# Crystals that contain cadmium compared by bulk modulus, shear modulus, formation energy and minimum optical phonon frequency

The following table gathers the bulk modulus, shear modulus, formation energy and minimum optical phonon frequency of 10 crystals that contain cadmium. All values come from calculations with PET-MAD-S 1.6, carried out in UPET.

| crystal | structure | bulk modulus (GPa) | shear modulus (GPa) | formation energy (eV/atom) | min. optical phonon at Γ (cm⁻¹) |
|---|---|---|---|---|---|
| ZrTi2Cd2Sn2 | Fmmm | 94.7 | 47.38 | -0.19 | 65.57 |
| BeCd2 | Amm2 | 55.8 | 25.72 | 0.30 | 32.21 |
| Cd4HgTe5 | P3m1 | 38.3 | 13.43 | -0.51 | 11.00 |
| MgCd4Te5 | R3m | 36.9 | 9.79 | -0.68 | 16.88 |
| Sr2CdPt | R3m | 34.8 | 11.74 | -0.57 | 64.64 |
| ZnCdTe2 | R3m | 41.9 | 18.36 | -0.57 | 38.17 |
| CdPdPtSb | P3m1 | 109.3 | 25.64 | -0.39 | 102.34 |
| Cd2HgTe2Se | P3m1 | 40.8 | 11.89 | -0.50 | 15.84 |
| La2CdPd4Pb | P-3m1 | 80.8 | 25.45 | -0.75 | 47.82 |
| Cd3Os4Si3 | C2/m | 179.4 | 75.06 | 0.07 | 64.17 |

Of the crystals in the table, BeCd2 has the highest formation energy, 0.30 eV/atom, and La2CdPd4Pb the lowest, -0.75 eV/atom. The table suggests that the shear modulus generally follows the formation energy: crystals whose formation energy is higher mostly have a shear modulus that is higher too. Cd2HgTe2Se is one case that doesn't fit. Its formation energy of -0.50 eV/atom is higher than the -0.75 eV/atom of La2CdPd4Pb. Its shear modulus of 11.89 GPa is lower than the 25.45 GPa of La2CdPd4Pb. For the 4 crystals that contain tellurium, the mean formation energy is -0.56 eV/atom, and for all the others it is -0.26 eV/atom.